# Values of maximum zone-centre phonon frequency without LO shift, minimum optical phonon frequency and mean nearest-neighbour distance in crystals of three elements

The table below lists the maximum zone-centre phonon frequency without LO shift, minimum optical phonon frequency and mean nearest-neighbour distance of 8 crystals of three elements, all calculated with PET-OMat-S in UPET 0.3.1.

```
crystal    structure  max. phonon at Γ, no LO shift (cm⁻¹)  min. optical phonon at Γ (cm⁻¹)  mean nearest-neighbour distance (Å)
Sc2GeTe4       I-4m2                                216.65                            −50.2                               2.9116
GaNi6Bi         Pmm2                                254.68                             91.2                               2.5288
Co2NiRh       P4/mmm                                237.75                            131.8                               2.5082
Al2Ni3Cu3       R-3m                                314.33                             98.2                               2.4699
In2NiF4       I4/mmm                                415.90                            −58.3                               2.2668
TaSbS8          P422                                410.36                             42.5                               2.2415
HfGeO4          Pmmn                                753.59                            −98.6                               1.9483
MnCrB8          P2/m                                928.05                            271.8                               1.7915
```

The mean nearest-neighbour distance is largest for Sc2GeTe4 (2.9116 Å) and smallest for MnCrB8 (1.7915 Å). Broadly, where the maximum zone-centre phonon frequency without LO shift is higher, the mean nearest-neighbour distance is smaller. One departure concerns GaNi6Bi and Co2NiRh. With 254.68 cm⁻¹, GaNi6Bi has a higher maximum zone-centre phonon frequency without LO shift than Co2NiRh with 237.75 cm⁻¹, but its mean nearest-neighbour distance is larger: 2.5288 Å compared with 2.5082 Å. In the table of phonon frequencies, a negative value stands for an imaginary mode. Where such a value appears, the structure is not stable as given.